# Crystals that contain zirconium: formation energy, elastic constant C13 and Debye temperature

Below, the table shows the formation energy, elastic constant C13 and Debye temperature of 12 crystals that contain zirconium, as we calculate them with MACE-MPA-0 in MACE 0.3.16. Whether all of these crystals can be made is a question these calculations do not answer, and some of them exist only on paper.

```
crystal	structure	formation energy (eV/atom)	C13 (GPa)	elastic Debye temperature (K)
ZrTiCrN3	P3m1	-1.2865	173	652.8
ZrNbCN	P4/mmm	-1.1445	144	643.0
Zr2TaNbN4	P-6m2	-1.4109	191	599.2
ZrHf2Cr2N5	R3m	-1.2270	152	516.8
ZrCrMoN3	P3m1	-0.7484	175	479.9
Mg2ZrHfO6	P4/mmm	-2.6674	93	469.3
La4Zr2SiO12	R-3	-3.4379	109	457.0
Li5ZrAs2N	P4/mmm	-0.7591	30	453.6
ZrAlWC	P6_3mc	-0.3933	105	416.6
ZrZnSi	P-62m	-0.5242	83	400.9
ZrNbPb2O6	P4/m	-2.3096	113	341.5
SrZrAl4Pd4	P4mm	-0.7134	87	239.2
```

Of all the crystals here, Zr2TaNbN4 shows the highest elastic constant C13, at 191 GPa, while Li5ZrAs2N shows the lowest elastic constant C13, at 30 GPa. Most crystals follow one pattern here: the higher the Debye temperature, the higher the elastic constant C13.

The trend breaks for ZrNbCN and ZrCrMoN3. Although the Debye temperature of ZrNbCN is higher (643.0 K, compared with 479.9 K for ZrCrMoN3), the elastic constant C13 of ZrNbCN is lower (144 GPa, compared with 175 GPa). The 3 crystals that contain chromium have a mean elastic constant C13 of 167 GPa, while the others average 106 GPa. La4Zr2SiO12 and Li5ZrAs2N have nearly the same Debye temperature (457.0 K and 453.6 K), but their elastic constants C13 differ clearly (109 GPa and 30 GPa).